Calculations with LDA in SIESTA 5.4.2 supply the mean nearest-neighbour distance and work function of 11 films with (0001) faces, and these values make up the table below.

| crystal | crystal structure | film | mean nearest-neighbour distance (Å) | work function (eV) |
|---|---|---|---|---|
| Rh2O3(0001) | R-3c | 4.7 Å | 1.93 | 5.5 |
| CoNi2(0001) | CdI2 type | 6.0 Å | 2.38 | 5.0 |
| Cu(0001) | hcp | 4.2 Å | 2.46 | 5.3 |
| Tc(0001) | – | 9 Å, Tc at the surface | 2.56 | 4.6 |
| Cu3Ag3Au2(0001) | – | 10 Å, Cu at the surface | 2.62 | 5.0 |
| Rh(0001) | hcp | 6.5 Å | 2.63 | 5.5 |
| TcW(0001) | – | 9 Å, W at the surface | 2.69 | 5.1 |
| Sb(0001) | R-3m | 14.7 Å | 2.92 | 4.4 |
| Al2Tl3(0001) | – | 14 Å, Al at the surface | 3.08 | 4.1 |
| Mg(0001) | hcp | 10.3 Å | 3.13 | 3.4 |
| Tl3Cd2(0001) | – | 14 Å, Cd at the surface | 3.17 | 3.9 |

The mean nearest-neighbour distance and the work function tend to move in opposite directions: where the mean nearest-neighbour distance is larger, the work function is mostly smaller. One exception is Rh(0001). Its mean nearest-neighbour distance of 2.63 Å exceeds the 2.38 Å of CoNi2(0001), while its work function, at 5.5 eV, is larger than that of CoNi2(0001), at 5.0 eV.